**The Debye temperature, Poisson's ratio and bulk modulus of crystals of two elements from calculation**

The table lists the Debye temperature, Poisson's ratio and bulk modulus of 14 crystals of two elements, calculated with PBEsol in the unnamed code.

| crystal | elastic Debye temperature (K) | Poisson's ratio | bulk modulus (GPa) |
|---|---|---|---|
| LaSc7 (P-6m2) | 306.44 | 0.27 | 50.1 |
| In5Ag2 (C2/m) | 93.22 | 0.46 | 54.7 |
| Si3Sn (C2/m) | 418.70 | 0.24 | 76.4 |
| Si7C (Pm) | 648.81 | 0.24 | 105.2 |
| Zr3Al (Pm-3n) | 347.24 | 0.30 | 105.6 |
| AlAg7 (Fm-3m) | 267.74 | 0.35 | 119.6 |
| Ag3Au (Cu3Au type) | 218.17 | 0.38 | 133.2 |
| HfSi2 (Fddd) | 481.16 | 0.20 | 147.7 |
| NiCu3 (Cu3Au type) | 383.28 | 0.35 | 183.7 |
| ZrC (rock salt) | 709.73 | 0.21 | 237.4 |
| ThB12 (Fm-3m) | 999.04 | 0.16 | 238.2 |
| GeO2 (Pbcn) | 727.79 | 0.27 | 240.2 |
| CoMo2 (I4/mcm) | 477.45 | 0.32 | 285.0 |
| BN (wurtzite) | 1903.24 | 0.12 | 385.6 |

The data showed a general tendency for the Poisson's ratio to be lower where the Debye temperature was higher. The comparison of GeO2 with HfSi2 ran counter to this: a Debye temperature of 727.79 K against 481.16 K came with a Poisson's ratio of 0.27 against 0.20, so the Poisson's ratio of GeO2 was higher. The mean Poisson's ratio was 0.40 among the 3 crystals that contain silver and 0.24 among the others. Among these crystals, the Poisson's ratio was highest for In5Ag2, with 0.46, and lowest for BN, with 0.12.